### Sheets that contain silicon, band gap, ionisation energy and electron affinity

This entry lists 7 sheets that contain silicon together with their band gap, ionisation energy and electron affinity, which I obtained from r2SCAN+D3(BJ) calculations in GPAW.

```
crystal,form,band gap (eV),ionisation energy (eV),electron affinity (eV)
SiH,single layer,2.4,5.263,2.82
SiS2,2 layers,2.0,5.865,3.86
SiP,2 layers,1.8,5.737,3.98
SiP2,single layer,1.7,5.875,4.17
SiSbTe3,single layer,1.3,5.121,3.79
CrSiTe3,single layer,0.8,5.187,4.39
SiS,2 layers,0.4,5.062,4.70
```

Of all entries, SiS comes out with the largest electron affinity (4.70 eV), while SiH has the smallest (2.82 eV). Crystals with a larger electron affinity mostly have a smaller band gap, though not without exceptions. Compare SiP with SiSbTe3: the first has the larger electron affinity (3.98 eV against 3.79 eV) and still the larger band gap (1.8 eV against 1.3 eV).